## Table of band gaps for crystals of space group C222

We calculated band gaps for 11 crystals of space group C222. The method was r2SCAN. The program was GPAW 26.7.0. The results are listed below. The input structures had been relaxed with PBE. The mean atomic mass follows directly from the formula of each crystal.

```
crystal      mean atomic mass (u)  band gap (eV)
Si2GeO6                        25          5.186
Zr2GeO6                        39          5.016
Hf2GeO6                        58          4.885
ZrSi3O8                        25          4.820
Ti2GeO6                        29          4.135
ZrTi3O8                        30          2.647
NbMo2Ge6                       80          0.000
Hf2CoNi3Si4                    70          0.000
Ta2NbGe6                       99          0.000
Ta2NbSi6                       69          0.000
Ta2WGe6                       109          0.000
```

Crystals with a higher mean atomic mass mostly have a smaller band gap. Compare Zr2GeO6 with ZrSi3O8. The mean atomic mass of Zr2GeO6, 39 u, is higher than the 25 u of ZrSi3O8. The band gap of Zr2GeO6, 5.016 eV, is larger than the 4.820 eV of ZrSi3O8. This goes against the tendency.